Calculated volume per atom and density of elemental crystals

My calculations with RPBE in GPAW 26.7.0 gave the volume per atom and density of the 8 elemental crystals shown in the table.

| crystal | volume per atom (Å³) | density (g/cm³) |
|---|---|---|
| Os (hcp) | 14.35 | 22.01 |
| Ta (bcc) | 18.59 | 16.16 |
| Hf (hcp) | 23.20 | 12.78 |
| Sn (diamond) | 37.87 | 5.21 |
| C (diamond) | 5.77 | 3.46 |
| Ba (bcc) | 69.07 | 3.30 |
| Mg (hcp) | 23.66 | 1.71 |
| K (bcc) | 78.52 | 0.83 |

Crystals with a larger volume per atom mostly have a lower density, though this is a tendency and not a strict rule. I noticed at least one case that does not fit. With 18.59 Å³, the volume per atom of Ta is larger than the 5.77 Å³ of C, but the density of Ta is higher, at 16.16 g/cm³ against 3.46 g/cm³. Density is the mean atomic mass divided by the volume per atom. For Ta the mean atomic mass is 180.95 u, and for C it is 12.01 u. This is why Ta is denser than C, even though its volume per atom is larger. If I only take the 3 crystals that have the bcc structure, the mean volume per atom is 55.39 Å³. The other crystals give a mean of 20.97 Å³.